Calculated change in volume per atom, maximum gap near the Fermi level, maximum atomic spin moment and distance to the site's neighbours of cobalt-doped crystals that contain oxygen

This table gives calculated values, not measured ones: the change in volume per atom, maximum gap near the Fermi level, maximum atomic spin moment and distance to the site's neighbours of 13 cobalt-doped crystals that contain oxygen, obtained with r2SCAN in the unnamed code.

```
crystal	crystal structure	defect	change in volume (%)	max. gap near the Fermi level (eV)	max. spin moment of an atom (μB)	mean distance to neighbours (Å)
LiO	P6_3/mmc	Co-doped, cell of 72 atoms	0.250	0.79	1.919	2.09
InCuO2	R-3m	Co-doped, cell of 28 atoms	-2.833	0.58	2.884	2.06
BiFeO3	R3c	Co-doped, cell of 30 atoms	-0.659	0.61	3.746	2.03
ZnO	wurtzite	Co-doped, cell of 48 atoms	0.007	0.94	2.510	1.98
CrFeO3	R-3	Co-doped, cell of 40 atoms	-0.371	0.79	3.766	1.96
ZnAl2O4	spinel	Co-doped, cell of 28 atoms	0.130	2.46	2.528	1.95
LiTaO3	R3c	Co-doped, cell of 40 atoms	-1.307	1.21	2.543	1.93
Ba2LaRuO6	P-1	Co-doped, cell of 40 atoms	-1.436	0.50	1.806	1.88
GeO2	rutile	Co-doped, cell of 24 atoms	-0.865	0.50	0.773	1.87
LiAlO2	P4_12_12	Co-doped, cell of 32 atoms	1.105	1.41	2.802	1.85
Bi2SeO2	I4/mmm	Co-doped, cell of 25 atoms	-0.518	0.71	1.687	1.84
YCuO2	R-3m	Co-doped, cell of 28 atoms	0.127	2.29	1.854	1.80
Cs4AgAu3O4	Fmm2	Co-doped, cell of 36 atoms	-0.609	0.92	1.719	1.78
```

Ranking the crystals by maximum gap near the Fermi level and by change in volume per atom gives broadly similar orders, with a larger maximum gap near the Fermi level usually meaning a larger change in volume per atom. The tendency does not hold between Co-doped LiTaO3 and Co-doped Bi2SeO2: the maximum gap near the Fermi level is 1.21 eV for Co-doped LiTaO3 and 0.71 eV for Co-doped Bi2SeO2, but the change in volume per atom is -1.307 % for Co-doped LiTaO3 and -0.518 % for Co-doped Bi2SeO2, so Co-doped LiTaO3 has the smaller change in volume per atom.